### Crystals of space group I4/mmm, computed mean nearest-neighbour distance and density

Calculations with optB86b-vdW in VASP gave mean nearest-neighbour distance and density for 8 crystals of space group I4/mmm. The results are listed below. The mean atomic mass follows directly from the formula. It was not calculated.

| crystal | mean atomic mass (u) | mean nearest-neighbour distance (Å) | density (g/cm³) |
|---|---|---|---|
| BaNi2As2 | 80.91 | 2.5671 | 6.8 |
| MnAu2 | 149.63 | 2.7557 | 15.1 |
| AgPt3 | 173.28 | 2.8064 | 18.3 |
| WSi2 | 80.00 | 2.6060 | 9.8 |
| Sc3In2N5 | 43.45 | 2.2419 | 6.0 |
| Si2Sn | 58.29 | 2.6864 | 4.9 |
| Pt2Mo | 162.04 | 2.7408 | 17.3 |
| Ge | 72.63 | 2.4870 | 4.8 |

A larger mean nearest-neighbour distance mostly goes with a higher mean atomic mass. Compare Si2Sn and BaNi2As2. For Si2Sn, the mean nearest-neighbour distance is 2.6864 Å, for BaNi2As2 it is 2.5671 Å. So the mean nearest-neighbour distance of Si2Sn is larger. But the mean atomic mass of Si2Sn, 58.29 u, is lower than that of BaNi2As2, 80.91 u. The mean nearest-neighbour distance is largest for AgPt3 (2.8064 Å) and smallest for Sc3In2N5 (2.2419 Å).